Below are 7 point defects in crystals that contain phosphorus with their change in volume per atom, maximum gap near the Fermi level and substitution energy. All values were calculated with r2SCAN+rVV10 in the unnamed code.

```
crystal      crystal structure                      defect  change in volume (%)  max. gap near the Fermi level (eV)  substitution energy (eV)
ZrP2S6                  P4_2/m  Sn-doped, cell of 36 atoms                  3.13                                 1.8                       1.9
Al3Ga4As5P2                R3m  Si-doped, cell of 42 atoms                 -0.04                                 1.3                       1.8
In3AgP2Se2               P-4m2  Cd-doped, cell of 32 atoms                 -0.41                                 0.6                       0.9
AlPO4                      I-4  Ga-doped, cell of 30 atoms                 -0.93                                 6.2                       3.3
NaSnP                   P6_3mc  Al-doped, cell of 24 atoms                 -1.65                                 0.4                       0.3
Ba3P4                     Fdd2  La-doped, cell of 28 atoms                 -2.04                                 0.6                       0.0
GaP                   wurtzite   B-doped, cell of 36 atoms                 -2.74                                 1.5                       1.2
```

Of all the crystals here, Ga-doped AlPO4 has the highest substitution energy (3.3 eV) and La-doped Ba3P4 the lowest (0.0 eV). On the whole, crystals with a higher substitution energy also have a larger maximum gap near the Fermi level, though not without exceptions. Si-doped Al3Ga4As5P2 goes against this: its substitution energy is higher than that of B-doped GaP (1.8 eV against 1.2 eV), yet its maximum gap near the Fermi level is smaller (1.3 eV against 1.5 eV).

All defects here are neutral, with energies given for exchange of atoms with the pure elements.